## Calculated band gaps of crystals of three elements

This table gives band gaps for 13 crystals of three elements. The values are not measured. They were calculated with PBE, using GPAW 26.7.0. All structures had first been relaxed with PBEsol. The properties were then calculated with another method. The column with the mean atomic mass was not calculated. It is obtained from the formula of each crystal.

| crystal | band gap (eV) | mean atomic mass (u) |
|---|---|---|
| TiTaAl2 (Pmmm) | 0.00 | 70.70 |
| ScVZn2 (P4/mmm) | 0.00 | 56.66 |
| Ti3InN (Pm-3m) | 0.00 | 54.49 |
| MnCuAs (Pmm2) | 0.00 | 64.47 |
| Ta2MoN3 (P-6m2) | 0.00 | 83.31 |
| Pb2SeS (Imma) | 0.22 | 131.36 |
| WMoO6 (P42_12) | 0.23 | 46.97 |
| InAlSb2 (P3m1) | 0.46 | 96.33 |
| Zr3TiS8 (Pmm2) | 0.80 | 48.17 |
| TaAsO4 (Cmmm) | 0.82 | 53.31 |
| GaAl3N4 (Pm-3m) | 1.98 | 25.84 |
| Ge2N2O (Imm2) | 2.76 | 37.85 |
| ScGaO3 (R3c) | 3.96 | 32.54 |

As a rule of thumb for this table, the larger the band gap, the lower the mean atomic mass. Not every pair of crystals follows it. Compare InAlSb2 and Ti3InN. InAlSb2 has the larger band gap, 0.46 eV against 0.00 eV. Its mean atomic mass, however, is higher: 96.33 u against 54.49 u. If we take the 4 crystals that contain oxygen, their average band gap is 1.94 eV. The remaining crystals average 0.38 eV.